For 10 crystals that contain tin, the table gives the band gap and mean nearest-neighbour distance as calculated with HSEsol+SOC in the unnamed plane-wave code. We take the mean atomic mass from the formula, so it does not depend on the calculations.

| crystal | structure | band gap (eV) | mean atomic mass (u) | mean nearest-neighbour distance (Å) |
|---|---|---|---|---|
| ScHfSn | P4/nmm | 0.0 | 114.1 | 2.979 |
| NiCu2Pd3Sn2 | Pmmm | 0.0 | 92.8 | 2.666 |
| Ni5Cu4Pd3Sn4 | Pmmm | 0.0 | 83.9 | 2.635 |
| Ni2CuSn | Pmmm | 0.0 | 74.9 | 2.580 |
| Ni7Cu4PdSn4 | Pmmm | 0.0 | 77.9 | 2.578 |
| Ge5SnN8 | Pm | 3.2 | 42.4 | 1.835 |
| SiGe4SnN8 | Pm | 3.6 | 39.2 | 1.808 |
| Si2Ge3SnN8 | Pm | 3.9 | 36.1 | 1.777 |
| Si3Ge2SnN8 | Pm | 4.2 | 32.9 | 1.763 |
| Si5SnN8 | Pm | 4.6 | 26.5 | 1.740 |

Separating the 5 crystals that contain nitrogen from the rest gives mean values of band gap of 3.9 eV and 0.0 eV, respectively. The band gap and the mean nearest-neighbour distance run in opposite directions, with a larger band gap generally going with a smaller mean nearest-neighbour distance.

Some of these crystals exist only on paper, and calculations of this kind do not tell whether the others can be made.